### Volume per atom and density of crystals of space group C2/m

The table below lists the volume per atom and density of 13 crystals of space group C2/m, which I calculated with r2SCAN+D3(BJ) in VASP 6.6.1. The mean atomic mass did not need a calculation and simply followed from the chemical formula.

| crystal | volume per atom (Å³) | mean atomic mass (u) | density (g/cm³) |
|---|---|---|---|
| BiSbTe2Se | 31.994 | 133 | 6.902 |
| Bi2TeSe2 | 31.084 | 141 | 7.516 |
| Cs2AgAuO2 | 29.447 | 100 | 5.664 |
| Sb2Se3 | 27.970 | 96 | 5.705 |
| In4Te3S3 | 27.835 | 94 | 5.597 |
| ZrHf2Te2Se4 | 27.426 | 113 | 6.857 |
| Sn2SeS3 | 23.804 | 69 | 4.797 |
| ZrHf2Se2S4 | 23.365 | 82 | 5.799 |
| Zr3HfS8 | 22.567 | 59 | 4.345 |
| Zr2Hf3S10 | 22.389 | 69 | 5.135 |
| Ta2PdSe6 | 22.179 | 105 | 7.838 |
| TaPt2Se6 | 22.145 | 116 | 8.706 |
| MgCdH4O4 | 8.743 | 20 | 3.889 |

The lowest density belonged to MgCdH4O4 (3.889 g/cm³) and the highest density to TaPt2Se6 (8.706 g/cm³). There was a general tendency for a higher mean atomic mass to go with a higher density. One exception was BiSbTe2Se: its mean atomic mass was higher than that of Ta2PdSe6 (133 u against 105 u), yet its density was lower (6.902 g/cm³ against 7.838 g/cm³). Even with heavier atoms, BiSbTe2Se ended up less dense than Ta2PdSe6, because its volume per atom of 31.994 Å³ was larger than the 22.179 Å³ of Ta2PdSe6. Density follows directly from mean atomic mass divided by volume per atom. Taking only the 8 crystals that contain selenium, I got a mean density of 6.765 g/cm³. The others gave a mean of 4.926 g/cm³. Whether all of these crystals can be made was not something the calculations could show, and a few exist only on paper.